We calculated the elastic constant C33 and density of 6 crystals that contain silicon with non-SCC DFTB, using DFTB+ 25.1. The results are summarized in the table.

| crystal | C33 (GPa) | density (g/cm³) |
|---|---|---|
| SiO2 (rutile) | 2030.59 | 4.45 |
| Si3N4 (P6_3/m) | 622.86 | 3.18 |
| SiC (P6_3mc) | 495.27 | 3.16 |
| SiC (wurtzite) | 505.69 | 3.15 |
| SiO2 (P3_121) | 68.25 | 2.71 |
| SiO2 (P3_221) | 68.30 | 2.71 |

At 2030.59 GPa, the elastic constant C33 of SiO2 (rutile) is the highest in the set. At the other end is SiO2 (P3_121), with 68.25 GPa. As a rule, the density is higher where the elastic constant C33 is higher, though the trend is not strict. Compare SiC (wurtzite) with SiC (P6_3mc): the elastic constant C33 is 505.69 GPa for SiC (wurtzite) and 495.27 GPa for SiC (P6_3mc), so SiC (wurtzite) has the higher elastic constant C33. Its density, however, is lower, 3.15 g/cm³ against 3.16 g/cm³.